**Computed volume per atom and density for a set of crystals of four elements**

Listed below are 10 crystals of four elements with their volume per atom and density. All values were computed with PBEsol using GPAW.

```
crystal      structure  volume per atom (Å³)  density (g/cm³)
Si2GeSnO8           Pm                 9.319             5.58
Ti2Nb3WN6         P3m1                 9.987             8.90
HfTi2Nb3C6        C2/m                10.870             7.96
YScAlN3           Amm2                11.732             4.79
YSc3InN5            Cm                12.041             5.63
Hf3Ti3Al2C4      P-3m1                13.796             7.83
Mg2Ge3Sn3O8         Pm                14.130             5.51
Ba2CaOsO6        Fm-3m                14.383             6.94
SrReTeO6          P312                14.620             6.28
Ag6AsPS6            R3                20.333             5.52
```

No trend linking volume per atom to density is evident in the data. The density follows from two quantities, the mean atomic mass and the volume per atom, as their quotient. If these are given in u and Å³, the quotient times 1.6605 is the density in g/cm³. Of the crystals listed, Ti2Nb3WN6 has the highest density (8.90 g/cm³) and YScAlN3 the lowest (4.79 g/cm³).